# Values of band gap, volume per atom and lattice parameter c in a set of crystals of space group I2_12_12_1

For 8 crystals of space group I2_12_12_1, the band gap, volume per atom and lattice parameter c were calculated with mBEEF using VASP, and the results are collected below. The mean atomic mass is taken from the formulas. It is not an output of the calculations.

| crystal | mean atomic mass (u) | band gap (eV) | volume per atom (Å³) | c (Å) |
|---|---|---|---|---|
| ZnGeSbP | 72.69 | 0.402 | 24.0 | 11.5475 |
| CaSiAsP | 43.51 | 1.754 | 23.2 | 8.2980 |
| MgSiSbAs | 62.27 | 1.276 | 26.5 | 11.3332 |
| LiGaSeS | 46.92 | 3.304 | 21.6 | 10.6431 |
| CdSiSbAs | 84.29 | 0.620 | 26.9 | 11.5143 |
| MgSiAsP | 39.57 | 1.862 | 21.9 | 10.4819 |
| ZnSiAsP | 49.84 | 1.662 | 20.1 | 10.7039 |
| CdSiAsP | 61.60 | 1.748 | 22.5 | 10.7181 |

In most cases, the higher the mean atomic mass, the larger the lattice parameter c. Exceptions exist. One is CaSiAsP, whose mean atomic mass of 43.51 u is higher than the 39.57 u of MgSiAsP, while its lattice parameter c of 8.2980 Å is smaller than the 10.4819 Å of MgSiAsP. The lattice parameter c is largest for ZnGeSbP, at 11.5475 Å, and smallest for CaSiAsP, at 8.2980 Å.